### Density of states near the Fermi level, c-axis Drude plasma energy, basal-plane product of resistivity and mean free path and density of crystals of space group P4/mmm

The table holds calculated density of states near the Fermi level, c-axis Drude plasma energy, basal-plane product of resistivity and mean free path and density of 7 crystals of space group P4/mmm. Method: r2SCAN. Program: unnamed code.

```
crystal,DOS within 0.2 eV of the Fermi level (states/eV per atom),c-axis Drude plasma energy (eV),basal-plane product of resistivity and mean free path (×10⁻¹⁶ Ω m²),density (g/cm³)
InCu2Au,0.26,8.52,8.40,11.89
TaAl2Ru3,0.31,4.71,14.86,10.51
Sc2AlGa,0.39,3.79,19.00,4.10
AlGaCo2,0.49,3.51,16.21,7.83
TaCo2Ru,0.89,5.58,7.97,13.09
TiWCN,0.45,8.89,6.04,10.71
Ti3Al2W,0.59,1.54,14.74,6.56
```

Where the density is higher, the basal-plane product of resistivity and mean free path is mostly smaller. Compare InCu2Au and TiWCN. For InCu2Au, the density is 11.89 g/cm³, for TiWCN it is 10.71 g/cm³. So the density of InCu2Au is higher. But the basal-plane product of resistivity and mean free path of InCu2Au, 8.40 ×10⁻¹⁶ Ω m², is larger than that of TiWCN, 6.04 ×10⁻¹⁶ Ω m². TaAl2Ru3 and TiWCN have nearly the same density, 10.51 g/cm³ and 10.71 g/cm³. Their basal-plane product of resistivity and mean free path differs clearly: 14.86 ×10⁻¹⁶ Ω m² against 6.04 ×10⁻¹⁶ Ω m². The density is highest for TaCo2Ru (13.09 g/cm³) and lowest for Sc2AlGa (4.10 g/cm³). The crystals that contain aluminium number 4. Their density is 7.25 g/cm³ on average, against 11.90 g/cm³ for the others.